# A table of electron affinity, band gap and ionisation energy for single layers

Here we have 7 single layers. For each one the table gives the electron affinity, band gap and ionisation energy. These are calculated values, from PBEsol+SOC runs in VASP. Before these calculations, each structure was relaxed with PBEsol.

```
crystal   electron affinity (eV)  band gap (eV)  ionisation energy (eV)
LiBr                        2.01          5.218                   7.224
W3Te2S4                     3.57          1.265                   4.837
BaBi2Te4                    4.99          0.523                   5.513
HfSeS                       5.22          0.399                   5.614
ZrSeS                       5.36          0.343                   5.702
AuBr                        5.46          0.331                   5.788
HfSnS4                      6.25          0.221                   6.469
```

Start with the extremes. LiBr has the largest band gap in the table, at 5.218 eV. HfSnS4 has the smallest, at 0.221 eV. The electron affinity and the band gap put these crystals in opposite orders. This holds for every crystal in the table.